We calculated the density and mean nearest-neighbour distance for 12 crystals that contain silicon, using PET-OMat-S in UPET 0.3.1, and collected the results in the table that follows. The mean atomic mass isn't a result of the calculations. It follows directly from the formula.

```
crystal	structure	density (g/cm³)	mean atomic mass (u)	mean nearest-neighbour distance (Å)
Hf3Si2Ge4	C222	9.35	98	2.71
Zr5Si2C3	R-3m	5.82	55	2.41
SiGeC	C2/m	4.27	38	1.85
Y2Si2O7	P2_1/c	3.96	31	1.76
TaNi6Si3Ge3	P-6m2	8.38	64	2.43
ScSi4Sn3	Pm-3m	4.82	64	2.81
SiBC	P-6m2	2.77	17	1.95
LaOs2Si2	I4/mmm	10.59	115	2.59
Mn2CdSiO6	P-3m1	5.01	35	1.90
Mo6SiGe	Pm-3	9.38	85	2.52
Hf3Si3N8	R-3m	7.91	52	1.90
FeRu2Si	Heusler	9.22	72	2.56
```

The mean nearest-neighbour distance and the mean atomic mass go the same way on the whole, in that the larger the one, the higher the other, as a rule rather than without fail. The tendency does not hold for every pair. SiBC has the larger mean nearest-neighbour distance (1.95 Å against 1.85 Å for SiGeC), yet its mean atomic mass of 17 u is lower than that of SiGeC, at 38 u. Comparing ScSi4Sn3 with Mo6SiGe gives another case that breaks the pattern, since ScSi4Sn3 has the larger mean nearest-neighbour distance, 2.81 Å compared with 2.52 Å, and yet its mean atomic mass of 64 u is lower than the 85 u of Mo6SiGe. LaOs2Si2 and FeRu2Si have nearly the same mean nearest-neighbour distance, 2.59 Å and 2.56 Å, yet their mean atomic masses are clearly apart, at 115 u and 72 u.